Calculated values of volume per atom, formation energy and net spin moment per atom outside the frozen 4f shells for 6 crystals of space group Imm2 follow. Method: PBE. Program: VASP.

| crystal | volume per atom (Å³) | formation energy (eV/atom) | net moment per atom, without frozen 4f (μB) |
|---|---|---|---|
| ErAl7Fe5 | 14.3 | −0.399 | 0.642 |
| ErCrFe11 | 12.7 | −0.027 | 1.538 |
| SmTiFe11C | 12.7 | −0.066 | 1.559 |
| Tb3Al3CoPd2 | 19.8 | −0.671 | 0.000 |
| Ho3Cr3Si5Ge | 16.8 | −0.465 | 0.000 |
| HoAl7Fe5 | 14.4 | −0.398 | 0.643 |

A higher formation energy tends to go with a smaller volume per atom. HoAl7Fe5 and ErAl7Fe5 run against the tendency. HoAl7Fe5 has the higher formation energy, −0.398 eV/atom against −0.399 eV/atom, yet the larger volume per atom, 14.4 Å³ against 14.3 Å³. Averaged over the 3 crystals that contain aluminium, the formation energy is −0.489 eV/atom. Over the others it is −0.186 eV/atom.